Table of volume per atom, band gap and density: crystals that contain potassium

The table lists the volume per atom, band gap and density of 7 crystals that contain potassium, calculated with r2SCAN in VASP 6.6.1. Unlike the other columns, the mean atomic mass is fixed by the formula.

<table>
<tr><th>crystal</th><th>volume per atom (Å³)</th><th>band gap (eV)</th><th>density (g/cm³)</th><th>mean atomic mass (u)</th></tr>
<tr><td>KGaS2 (I-42d)</td><td>25.18</td><td>3.2</td><td>2.9</td><td>43.2</td></tr>
<tr><td>K3MgCd2F9 (P-3m1)</td><td>15.31</td><td>4.9</td><td>3.9</td><td>35.8</td></tr>
<tr><td>RbKS (P4/nmm)</td><td>33.61</td><td>2.7</td><td>2.6</td><td>52.2</td></tr>
<tr><td>KPbCl3 (cubic perovskite)</td><td>36.00</td><td>2.5</td><td>3.3</td><td>70.5</td></tr>
<tr><td>K4AgAuBi2 (C2/m)</td><td>35.43</td><td>1.3</td><td>5.2</td><td>109.9</td></tr>
<tr><td>KZn2 (cubic Laves)</td><td>23.50</td><td>0.0</td><td>4.0</td><td>56.6</td></tr>
<tr><td>KCu4Se3 (P4/mmm)</td><td>19.43</td><td>0.0</td><td>5.7</td><td>66.3</td></tr>
</table>

Crystals with a larger band gap mostly have a lower mean atomic mass. The trend fails for KPbCl3 against KZn2. With the larger band gap (2.5 eV against 0.0 eV), KPbCl3 has the higher mean atomic mass (70.5 u against 56.6 u).